### Screening results: effective electron mass, mean nearest-neighbour distance, band gap and density for crystals of space group I4/m that contain oxygen

This table brings together the effective electron mass, mean nearest-neighbour distance, band gap and density of 7 crystals of space group I4/m that contain oxygen. The numbers come from calculations with PBEsol in VASP.

| crystal | electron mass (mₑ) | mean nearest-neighbour distance (Å) | band gap (eV) | density (g/cm³) |
|---|---|---|---|---|
| Sr2NbAlO6 | 0.86 | 2.07 | 3.048 | 5.5 |
| Sr2ZrHfO6 | 0.66 | 2.17 | 3.851 | 6.6 |
| Mg2ZrHfO6 | 0.33 | 2.09 | 2.037 | 5.6 |
| Sr2HfPbO6 | 0.40 | 2.17 | 2.418 | 7.8 |
| Sr4ZrHfSn2O12 | 0.46 | 2.17 | 3.399 | 6.5 |
| Ca2ZrHfO6 | 0.85 | 2.14 | 3.899 | 5.7 |
| Li4SnO4 | 0.57 | 1.95 | 1.537 | 3.5 |

In the series Mg2ZrHfO6 2.09 Å, Ca2ZrHfO6 2.14 Å, Sr2ZrHfO6 2.17 Å, only one element changes, moving down its group, and the mean nearest-neighbour distance rises at every step. The mean nearest-neighbour distance and the density follow each other fairly well. A larger mean nearest-neighbour distance usually means a higher density.